# Table of elastic constant C13, Young's modulus, longitudinal speed of sound and Debye temperature for crystals that contain vanadium

The table lists the elastic constant C13, Young's modulus, longitudinal speed of sound and Debye temperature of 11 crystals that contain vanadium. All values were calculated with PET-OMat-S in UPET 0.3.1.

<table>
<tr><th>crystal</th><th>structure</th><th>C13 (GPa)</th><th>Young's modulus (GPa)</th><th>longitudinal speed of sound (km/s)</th><th>elastic Debye temperature (K)</th></tr>
<tr><td>LiVTe2</td><td>R-3m</td><td>23.9</td><td>36</td><td>3.043</td><td>181.83</td></tr>
<tr><td>Ba2LaVO6</td><td>I4/m</td><td>81.6</td><td>100</td><td>5.362</td><td>332.10</td></tr>
<tr><td>ZrV6N7</td><td>R-3</td><td>181.9</td><td>111</td><td>6.831</td><td>399.25</td></tr>
<tr><td>V2CoNi2Si4</td><td>P3m1</td><td>128.2</td><td>132</td><td>6.438</td><td>424.98</td></tr>
<tr><td>VFeAs2</td><td>P-3m1</td><td>122.9</td><td>145</td><td>5.299</td><td>376.46</td></tr>
<tr><td>V3Cu2</td><td>I4/mmm</td><td>115.4</td><td>155</td><td>5.788</td><td>402.84</td></tr>
<tr><td>ScV2BrN2</td><td>P-6m2</td><td>42.1</td><td>216</td><td>6.693</td><td>573.48</td></tr>
<tr><td>TiVMoC2</td><td>R3m</td><td>139.3</td><td>300</td><td>7.676</td><td>630.17</td></tr>
<tr><td>TaVCN</td><td>P-6</td><td>150.3</td><td>340</td><td>6.746</td><td>546.79</td></tr>
<tr><td>Ta3NbV2N6</td><td>P-6</td><td>161.7</td><td>391</td><td>6.911</td><td>572.42</td></tr>
<tr><td>TaNb2V3N6</td><td>P-6</td><td>168.7</td><td>391</td><td>7.978</td><td>667.35</td></tr>
</table>

Compare ScV2BrN2 and Ta3NbV2N6. Their Debye temperature is almost equal, at 573.48 K and 572.42 K. Their Young's modulus differs, at 216 GPa and 391 GPa. There is a trend between the Debye temperature and the Young's modulus. Crystals with a higher Debye temperature mostly show a higher Young's modulus.

ScV2BrN2 and TaVCN go against this trend. ScV2BrN2 has the higher Debye temperature of the two, 573.48 K against 546.79 K. Yet its Young's modulus is lower: 216 GPa against 340 GPa. The mean Young's modulus is 374 GPa for the 3 crystals that contain tantalum. It is 149 GPa for the remaining ones.